## Crystals that contain fluorine: band gaps

Calculated with PBE+D3(BJ) in GPAW 26.7.0: band gaps for 10 crystals that contain fluorine. Before these runs, each structure was relaxed with PBEsol. The mean atomic mass column comes from the formula, not from the calculations.

```
crystal     structure  band gap (eV)  mean atomic mass (u)
LiF         rock salt           9.24                    13
LiBe2BO3F2        R32           6.29                    14
LiAg2F6          P321           0.00                    37
NaLi7F8         Fm-3m           8.57                    14
Ca2NF           P-3m1           1.72                    28
CaLiAlF6        P-31c           7.93                    21
K2BiSbF12        Cmmm           3.32                    40
Li2AgHF2        P-3m1           0.00                    27
Cs2AgSbF6       Fm-3m           2.26                    61
Na3LiF4         Pm-3m           6.70                    19
```

On the whole, mean atomic mass runs against band gap: the larger the band gap, the lower the mean atomic mass, with exceptions. K2BiSbF12 and Li2AgHF2 go against this: K2BiSbF12 has the larger band gap (3.32 eV against 0.00 eV) but the higher mean atomic mass (40 u against 27 u).